### Table of density and volume per atom for crystals of space group I-42m

We calculate the density and volume per atom of 8 crystals of space group I-42m with vdW-DF-cx, using SIESTA, and collect the results in the table below. We take the mean atomic mass from the formula, not from the calculations.

| crystal | density (g/cm³) | volume per atom (Å³) | mean atomic mass (u) |
|---|---|---|---|
| Ga2CdSiAs4 | 5.004 | 24.04 | 72.5 |
| In2CdSiAs4 | 5.211 | 26.68 | 83.7 |
| LiZr4CuSb6 | 7.206 | 22.39 | 97.2 |
| Hf3TiO8 | 9.063 | 10.86 | 59.3 |
| SrCaPb2O6 | 7.173 | 14.77 | 63.8 |
| LaAl2BiO6 | 7.590 | 10.89 | 49.8 |
| ZnAg2SnS4 | 4.756 | 23.04 | 66.0 |
| SrCaSn2O6 | 5.788 | 13.23 | 46.1 |

In2CdSiAs4 shows the largest volume per atom in the table, at 26.68 Å³, while Hf3TiO8 has the smallest, at 10.86 Å³. The table shows a tendency for density to fall where volume per atom rises. The tendency does not hold for In2CdSiAs4 and ZnAg2SnS4. With 26.68 Å³ against 23.04 Å³, In2CdSiAs4 has the larger volume per atom, yet its density (5.211 g/cm³) is higher than that of ZnAg2SnS4 (4.756 g/cm³). The higher density of In2CdSiAs4 comes from heavier atoms. Its mean atomic mass is 83.7 u, while ZnAg2SnS4 has 66.0 u, and this outweighs the larger volume per atom of In2CdSiAs4. A further case is LiZr4CuSb6, which has a larger volume per atom than SrCaSn2O6 (22.39 Å³ and 13.23 Å³) but a density that is higher than the one for SrCaSn2O6 (7.206 g/cm³ versus 5.788 g/cm³). LiZr4CuSb6 is denser than SrCaSn2O6 even though its volume per atom is larger. The reason is that its atoms are heavier on average: 97.2 u against 46.1 u. Averaging the volume per atom gives 12.44 Å³ over the 4 crystals that contain oxygen and 24.04 Å³ over the others.